This report covers 11 crystals of space group R3m. Their density, longitudinal speed of sound and shear modulus were obtained from PET-MAD-S 1.6 calculations carried out with UPET 0.3.1. We list the mean atomic mass as well, but it is fixed by the formula and not computed in these runs. Calculations of this kind do not tell us whether all of these crystals can actually be made. Some of them exist only on paper.

```
crystal,density (g/cm³),longitudinal speed of sound (km/s),shear modulus (GPa),mean atomic mass (u)
Cs3RbLi2In2I12,4.54,2.2,6.40,112.5
Bi7As,9.09,2.3,13.39,192.2
Zr4Te3SeS4,4.74,3.8,22.35,79.6
Cd2SnPb2S5,6.47,3.8,23.75,91.8
Na2Zr3Cl8,3.22,4.0,13.86,46.4
Al2Ga2Sb3As,4.78,4.5,31.60,79.2
Ga4InAs4N,5.54,4.8,41.79,70.7
Al3Ga4As7,4.59,5.1,40.00,63.2
Mg2Zn3SeS4,3.50,5.3,26.10,45.2
ZnAlInS4,3.89,5.4,24.93,47.9
TiTaNb2N4,9.29,6.4,103.39,58.8
```

Crystals with a higher longitudinal speed of sound tend to have a higher shear modulus as well, though this is not a strict rule. An example that breaks the trend is ZnAlInS4, which has a higher longitudinal speed of sound than Ga4InAs4N (5.4 km/s and 4.8 km/s) but a shear modulus that is lower (24.93 GPa and 41.79 GPa). Sorted from the highest shear modulus to the lowest shear modulus, the list starts with TiTaNb2N4 at 103.39 GPa and ends with Cs3RbLi2In2I12 at 6.40 GPa.